We consider 10 crystals of space group C2. Their minimum direct gap and effective hole mass were calculated with the unnamed code at the PBEsol level and are listed below.

| crystal | minimum direct gap (eV) | hole mass (mₑ) |
|---|---|---|
| Ga2Cu2Se3S | 0.299 | 0.144 |
| Zn3Si2GeP6 | 0.629 | 0.237 |
| Mg2Cd2Te3Se | 1.367 | 0.286 |
| Cu2B2SeS3 | 1.454 | 0.442 |
| Al3InAs2P2 | 1.507 | 0.249 |
| Ge2CO6 | 3.765 | 3.644 |
| YScTa2O8 | 3.921 | 1.982 |
| GeC3O8 | 4.169 | 2.082 |
| Li4TiCO6 | 4.208 | 1.963 |
| LiAsP3HO10 | 4.481 | 1.240 |

A tendency can be seen in the table: a larger effective hole mass mostly comes with a larger minimum direct gap. Compare Ge2CO6 with LiAsP3HO10. The effective hole mass is larger for Ge2CO6 (3.644 mₑ, against 1.240 mₑ), while the minimum direct gap of Ge2CO6 is smaller (3.765 eV, against 4.481 eV). The minimum direct gap ranges from 0.299 eV for Ga2Cu2Se3S to 4.481 eV for LiAsP3HO10.

These calculations do not determine whether every crystal listed can be made. Several exist only on paper.